## Crystals of space group P-4m2: computed volume per atom and density

For 19 crystals of space group P-4m2 we compute the volume per atom and density with GFN1-xTB in tblite 0.8.0. The table gives the values. Unlike the other columns, the mean atomic mass results from the formula alone.

```
crystal,volume per atom (Å³),mean atomic mass (u),density (g/cm³)
GaInAs2,25.2,83.6,5.51
Ti8N5,11.3,34.8,5.13
In2AsP,27.2,83.9,5.11
In6AsP5,26.8,76.6,4.74
AlGa2As3,23.2,65.2,4.67
Ag2BrCl,29.6,82.8,4.64
GaIn3P4,25.3,67.3,4.42
Ga2AsP,23.2,61.3,4.39
Si3Ge4Sn,24.2,61.7,4.24
B2AsP,12.5,31.9,4.22
Si5Ge6Sn,23.8,57.9,4.03
Al3Ga3As4P2,22.4,54.3,4.03
B3SbP4,14.4,34.8,4.01
ZrTiS4,18.6,44.6,3.98
Al3GaIn2P6,23.0,47.2,3.40
AlB3N4,7.2,14.4,3.34
Al2AsP,21.4,40.0,3.09
GaAlP2,21.9,39.7,3.00
Al3InP4,22.7,40.0,2.92
```

The table shows a tendency for the mean atomic mass to increase with the volume per atom. A case that does not fit is the comparison of In6AsP5 (volume per atom 26.8 Å³, mean atomic mass 76.6 u) with GaInAs2 (volume per atom 25.2 Å³, mean atomic mass 83.6 u), where the larger volume per atom is accompanied by a lower mean atomic mass.

Grouping the 3 crystals that contain boron gives a mean volume per atom of 11.4 Å³. Outside this group the mean is 23.1 Å³. Going down the group in the series B2AsP 12.5 Å³, Al2AsP 21.4 Å³, Ga2AsP 23.2 Å³, In2AsP 27.2 Å³, we see the volume per atom increase step by step. The largest value of the volume per atom belongs to Ag2BrCl (29.6 Å³) and the smallest to AlB3N4 (7.2 Å³).